### Point defects in crystals that contain nitrogen compared by change in volume per atom and distance to the site's neighbours

Here are 9 point defects in crystals that contain nitrogen with their change in volume per atom and distance to the site's neighbours, all calculated with PET-OMAD-S in UPET.

| crystal | crystal structure | defect | change in volume (%) | mean distance to neighbours (Å) |
|---|---|---|---|---|
| Zr3TiN4 | P4/mmm | P-doped, cell of 32 atoms | 3.668 | 2.4031 |
| SiGe4SnN8 | Pm | 6.25% S | 3.457 | 2.3081 |
| GaN | Cmc2_1 | 12.5% C, +1.2% biaxial strain in the (11-20) plane | 0.643 | 1.9600 |
| YSc5N6 | P-3m1 | Ca-doped, cell of 36 atoms | 1.514 | 2.3746 |
| TaMoCN | P3m1 | 11.1% Sb | 1.859 | 2.4327 |
| NbN | WC type | 12.5% Sn, +0.75% biaxial strain in the (0001) plane | 1.830 | 2.3556 |
| HfTi2CN2 | I4/mmm | Se-doped, cell of 30 atoms | 5.322 | 2.4312 |
| Ta4W2CN5 | Pm | O-doped, cell of 24 atoms | 0.169 | 2.1667 |
| Ga2InN3 | P3m1 | Ge-doped, cell of 36 atoms | -1.699 | 1.8782 |

The distance to the site's neighbours is largest for TaMoCN with 11.1% Sb, at 2.4327 Å, and smallest for Ge-doped Ga2InN3, at 1.8782 Å. The change in volume per atom and the distance to the site's neighbours mostly go together. A larger change in volume per atom usually comes with a larger distance to the site's neighbours. Compare P-doped Zr3TiN4 with TaMoCN with 11.1% Sb. The change in volume per atom is 3.668 % for P-doped Zr3TiN4 and 1.859 % for TaMoCN with 11.1% Sb. The distance to the site's neighbours is 2.4031 Å and 2.4327 Å. So P-doped Zr3TiN4 has the larger change in volume per atom and yet the smaller distance to the site's neighbours.